**Crystals of space group F-43m: Poisson's ratio, shear modulus, bulk modulus and formation energy**

Calculated values of the Poisson's ratio, shear modulus, bulk modulus and formation energy follow for 19 crystals of space group F-43m. The method is r2SCAN, and the program is the unnamed code.

```
crystal     Poisson's ratio  shear modulus (GPa)  bulk modulus (GPa)  formation energy (eV/atom)
CsLiMoO4              0.333                13.74                36.6                       -2.32
Li2CdPt               0.410                14.02                73.1                       -0.48
CsLiWO4               0.329                14.24                36.9                       -2.42
SnSiO4                0.405                23.61               116.8                       -2.14
Li2PtSb               0.334                33.18                88.6                       -0.73
TiAgPtRu              0.414                37.60               205.4                       -0.24
TaAlWMo               0.416                39.72               223.4                        0.05
SiGeO4                0.358                43.80               140.1                       -2.30
MgIn4CdO8             0.335                54.70               147.1                       -1.91
TiNbAlMo              0.352                56.82               173.4                       -0.29
AlAgPtRu              0.367                58.31               199.9                       -0.17
Mg4HfSiO8             0.299                75.71               163.1                       -3.11
MnCoIrGe              0.336                79.38               215.1                       -0.36
FeCoRuGe              0.333                83.86               223.1                       -0.20
ZrMnIrGe              0.320                86.35               211.3                       -0.37
HfMnIrGe              0.319                91.13               220.8                       -0.40
Mg4TiSiO8             0.260               100.03               175.3                       -3.08
BaTaAlPbO6            0.264               103.31               184.8                       -2.86
TiMnIrGe              0.288               118.02               239.4                       -0.52
```

Highest value of shear modulus: TiMnIrGe, 118.02 GPa. Lowest value: CsLiMoO4, 13.74 GPa. Crystals with a higher shear modulus mostly have a higher bulk modulus as well.

An exception: Mg4TiSiO8, with a higher shear modulus than TaAlWMo (100.03 GPa against 39.72 GPa), has a bulk modulus of 175.3 GPa, which is lower than the 223.4 GPa of TaAlWMo. Another counterexample: the shear modulus is higher for Mg4HfSiO8 (75.71 GPa) than for TiAgPtRu (37.60 GPa), whereas the bulk modulus is lower for Mg4HfSiO8 (163.1 GPa) than for TiAgPtRu (205.4 GPa).